## The Poisson's ratio, density of states near the Fermi level and elastic constant C12 of crystals of three elements

The table below lists the Poisson's ratio, density of states near the Fermi level and elastic constant C12 of 13 crystals of three elements, all calculated with LDA in Quantum ESPRESSO 7.5.

| crystal | Poisson's ratio | DOS within 0.2 eV of the Fermi level (states/eV per atom) | C12 (GPa) |
|---|---|---|---|
| BaTaO3 (cubic perovskite) | 0.286 | 0.22 | 108.58 |
| Al2PN (P-4m2) | 0.292 | 0.10 | 80.62 |
| PtWMo2 (P4/mmm) | 0.312 | 0.80 | 263.19 |
| HfAlCu2 (Heusler) | 0.341 | 0.29 | 138.23 |
| BaNbO3 (cubic perovskite) | 0.278 | 0.24 | 107.80 |
| Ta2PtW (P4/mmm) | 0.357 | 0.79 | 184.02 |
| NbRuSi (half-Heusler) | 0.373 | 1.18 | 177.91 |
| PtIrSi (half-Heusler) | 0.335 | 0.28 | 156.74 |
| PtRhSi (half-Heusler) | 0.340 | 0.31 | 144.76 |
| LiIn2Ir (Heusler) | 0.346 | 0.35 | 119.00 |
| CoPtSi (half-Heusler) | 0.345 | 0.47 | 155.89 |
| TaInNi2 (Heusler) | 0.366 | 0.54 | 193.42 |
| NaMoSe3 (cubic perovskite) | 0.364 | 0.71 | 53.84 |

Of all the crystals here, NbRuSi has the highest Poisson's ratio (0.373) and BaNbO3 the lowest (0.278). There is a clear tendency here for a higher Poisson's ratio to come with a higher density of states near the Fermi level. Not every crystal fits. LiIn2Ir has a Poisson's ratio of 0.346 and PtWMo2 one of 0.312, so the Poisson's ratio of LiIn2Ir is higher. Yet the density of states near the Fermi level of LiIn2Ir is lower: 0.35 states/eV per atom against 0.80 states/eV per atom.